The distance to the site's neighbours, substitution energy and change in volume per atom of the 14 gold-doped crystals in the following table are calculated values, obtained with PET-OMat-S as implemented in UPET.

| crystal | crystal structure | defect | mean distance to neighbours (Å) | substitution energy (eV) | change in volume (%) |
|---|---|---|---|---|---|
| CuSbS2 | Pnma | Au-doped, cell of 32 atoms | 2.4947 | 0.9 | 1.713 |
| NiPd | WC type | Au-doped, cell of 36 atoms | 2.7512 | -0.1 | 1.442 |
| Sb | R-3m | Au-doped, cell of 32 atoms | 3.0074 | 0.3 | -3.052 |
| HfSiO4 | I4_1/amd | Au-doped, cell of 48 atoms | 2.3257 | 13.8 | 0.269 |
| NbCo2 | cubic Laves | Au-doped, cell of 24 atoms | 2.4940 | 0.8 | 3.136 |
| TaPd3 | I4/mmm | Au-doped, cell of 36 atoms | 2.8262 | 0.5 | 0.352 |
| Al2NiCu2Ag | P4mm | Au-doped, cell of 24 atoms | 2.6586 | 0.4 | 2.531 |
| MoN | P6_3/mmc | Au-doped, cell of 32 atoms | 2.3611 | 5.3 | 1.771 |
| WSi2 | I4/mmm | Au-doped, cell of 27 atoms | 2.6883 | 2.5 | 1.913 |
| Ag | hcp | Au-doped, cell of 36 atoms | 2.9353 | -0.2 | 0.017 |
| AlAg | R-3m | Au-doped, cell of 32 atoms | 2.8769 | -0.6 | -0.137 |
| CoSi2 | fluorite | Au-doped, cell of 24 atoms | 2.5225 | 1.7 | 4.206 |
| Al2CoAg | P4/mmm | Au-doped, −3% biaxial strain in the (001) plane, cell of 32 atoms | 2.8495 | -0.5 | -0.140 |
| MgZn2Hg2Te5 | I-4m2 | Au-doped, cell of 50 atoms | 2.7663 | 1.9 | -0.476 |

The distance to the site's neighbours is largest for Au-doped Sb, at 3.0074 Å, and smallest for Au-doped HfSiO4, at 2.3257 Å. The substitution energy and the distance to the site's neighbours tend to move in opposite directions: where the substitution energy is higher, the distance to the site's neighbours is mostly smaller. This is not without exceptions. Au-doped WSi2, whose substitution energy of 2.5 eV is higher than that of Au-doped NbCo2 (0.8 eV), has a distance to the site's neighbours of 2.6883 Å, which is larger than the 2.4940 Å of Au-doped NbCo2. A further exception concerns Au-doped Sb and Au-doped Al2CoAg: Au-doped Sb has the higher substitution energy of the two, 0.3 eV against -0.5 eV, yet its distance to the site's neighbours is larger than that of Au-doped Al2CoAg, with 3.0074 Å compared with 2.8495 Å. Taken separately, the 3 crystals that contain silicon average 2.5122 Å in distance to the site's neighbours, and the rest average 2.7292 Å.